Table of density of states near the Fermi level and work function for films with (010) faces

The table below lists the density of states near the Fermi level and work function of 14 films with (010) faces, all calculated with RPBE in GPAW 26.7.0. Structural relaxation was carried out separately, with PBEsol, ahead of these calculations.

| crystal | crystal structure | film | DOS within 0.2 eV of the Fermi level (states/eV per atom) | work function (eV) |
|---|---|---|---|---|
| Nb2AsP(010) | Imm2 | 8.5 Å | 0.70 | 4.41 |
| ZrTiSi4(010) | Amm2 | 9.0 Å | 0.49 | 4.24 |
| LiB2C4(010) | Amm2 | 11.8 Å | 0.43 | 5.77 |
| Co3B2P(010) | – | 11 Å, P at the surface | 0.75 | 4.97 |
| CoB(010) | – | 11 Å, B at the surface | 0.53 | 4.89 |
| TiIrO4(010) | Cmmm | 6.5 Å | 0.62 | 5.94 |
| TiSi2(010) | Fddd | 10.2 Å | 0.53 | 4.51 |
| MnFeCo2B4(010) | – | 8 Å, Mn at the surface | 0.68 | 4.40 |
| WMo(010) | Cmmm | 4.4 Å | 1.04 | 4.31 |
| MgSi(010) | P-1 | 5.8 Å | 0.29 | 3.16 |
| AlCo3B2(010) | – | 11 Å, Al at the surface | 0.64 | 2.97 |
| TiWSi4(010) | Amm2 | 6.7 Å | 0.58 | 4.49 |
| WMo2Si6(010) | Immm | 7.8 Å | 0.51 | 4.38 |
| WMoSi4(010) | Cmmm | 3.9 Å | 1.10 | 4.35 |

TiIrO4(010) has the largest work function in the table, at 5.94 eV, and AlCo3B2(010) has the smallest work function, at 2.97 eV. In this table, the density of states near the Fermi level shows no clear dependence on the work function. Although their work function is nearly identical, 4.38 eV for WMo2Si6(010) and 4.35 eV for WMoSi4(010), the two differ clearly in density of states near the Fermi level, with 0.51 states/eV per atom and 1.10 states/eV per atom.